We calculated the volume per atom and density for 20 crystals that contain nickel and collected the results in the table below. The method was MACE-MPA-0, and the program was MACE 0.3.16.

\begin{tabular}{lrr}
\hline
crystal & volume per atom (Å³) & density (g/cm³) \\
\hline
FeCo2Ni (Cmmm) & 11.19 & 8.619 \\
Fe3Co4Ni5 (Pmmm) & 11.23 & 8.585 \\
Fe2Ni9Pd (Cmmm) & 11.50 & 8.980 \\
Ni3PtSi4 (Amm2) & 12.33 & 8.143 \\
AlNiCu3 (Cm) & 12.37 & 7.416 \\
FeNi2Pd (Pmm2) & 12.45 & 9.325 \\
Co3NiSi8 (Pm-3m) & 13.04 & 4.882 \\
Fe5Ni2Pt3 (P4/mmm) & 13.16 & 12.389 \\
CoNi3Si8 (P4/mmm) & 13.31 & 4.780 \\
Al2Ni2Cu3Pt3 (Pm) & 13.50 & 11.651 \\
NiPt (I4\_1/amd) & 13.51 & 15.601 \\
NiPtRu2 (Pmmm) & 13.69 & 13.823 \\
TiNi (CsCl type) & 13.73 & 6.446 \\
NiPtSi2 (Pm) & 13.75 & 9.357 \\
NiRuSiGe (Pmn2\_1) & 13.76 & 7.857 \\
Ni2AuSn (Cmcm) & 14.84 & 12.118 \\
MgInNi2 (Heusler) & 14.84 & 7.175 \\
Ni5S8 (C2/m) & 15.86 & 4.430 \\
Hf4Ni4Si3Ge (P-43m) & 16.17 & 9.461 \\
MnNiSb (half-Heusler) & 17.31 & 7.527 \\
\hline
\end{tabular}

The volume per atom was largest for MnNiSb at 17.31 Å³ and smallest for FeCo2Ni at 11.19 Å³. In this set of crystals, the volume per atom told us little about the density. We saw no clear pattern between them. To get the density, we divided the mean atomic mass in u by the volume per atom in Å³ and multiplied the result by 1.6605, which gave the density in g/cm³. Averaged over the 5 crystals that contain iron, the volume per atom was 11.91 Å³. Averaged over the others, it was 14.13 Å³.